Computed mean nearest-neighbour distance and effective hole mass of single layers that contain sulfur

Listed here are 8 single layers that contain sulfur with their mean nearest-neighbour distance and effective hole mass. These are calculated values, obtained with r2SCAN in the unnamed plane-wave code, not measurements.

| crystal | mean nearest-neighbour distance (Å) | hole mass (mₑ) |
|---|---|---|
| Sn3Se5S | 2.67 | 0.4 |
| SnSeS | 2.63 | 0.4 |
| InS | 2.53 | 3.9 |
| Zr3TiS8 | 2.50 | 0.3 |
| SiSn3Se4S4 | 2.50 | 0.5 |
| SiSnSe2S2 | 2.44 | 0.4 |
| Si3SnSe4S4 | 2.41 | 0.4 |
| TiS3 | 2.24 | 0.5 |

Sorting the table by the effective hole mass leaves the mean nearest-neighbour distance without any clear pattern. The largest mean nearest-neighbour distance in the table belongs to Sn3Se5S (2.67 Å). The smallest mean nearest-neighbour distance belongs to TiS3 (2.24 Å).